### Formation energies for a set of crystals that contain indium

For 15 crystals that contain indium we calculated the formation energies with r2SCAN, using VASP, and collected the results in the table below. The column with the mean atomic mass was not calculated. It is simply worked out from the chemical formula.

```
crystal       structure  formation energy (eV/atom)  mean atomic mass (u)
Al3In3WO12           R3                     -2.4357                    42
Al3Ga2In3N8        P3m1                     -0.7409                    42
Al3InAs2N2        P-4m2                     -0.6732                    47
AlIn3O6             R32                     -2.1865                    47
AlInS3              R3c                     -0.9520                    48
Rb2InCuCl6        Fm-3m                     -1.5950                    56
MnCr3GaIn          P4mm                      0.2975                    66
InCuSeS              C2                     -0.5338                    72
Al2InB3Sb5As         P1                      0.1952                    74
In3Ag5O4             P2                     -0.3764                    79
Ga2InAs3          I-4m2                     -0.4145                    80
Al3InSb4          P-43m                     -0.2468                    85
Ga3In3Sb5P           Pm                     -0.2388                    99
In6Te              R-3m                     -0.0343                   117
In3Au2Sn           R-3m                     -0.2565                   143
```

As a rule, the formation energy is higher where the mean atomic mass is higher. This is a tendency, not a strict law. In3Au2Sn and MnCr3GaIn are an example where the tendency fails: the mean atomic mass of In3Au2Sn is higher (143 u against 66 u), and still its formation energy, -0.2565 eV/atom, is lower than the 0.2975 eV/atom found for MnCr3GaIn. Averaging the formation energy over the 3 crystals that contain oxygen gives -1.6662 eV/atom. The same average over the other crystals gives -0.4328 eV/atom. MnCr3GaIn has the highest formation energy in the table, at 0.2975 eV/atom. The lowest formation energy belongs to Al3In3WO12, at -2.4357 eV/atom. These results do not establish that every crystal in the set can be made, and some of them exist only on paper.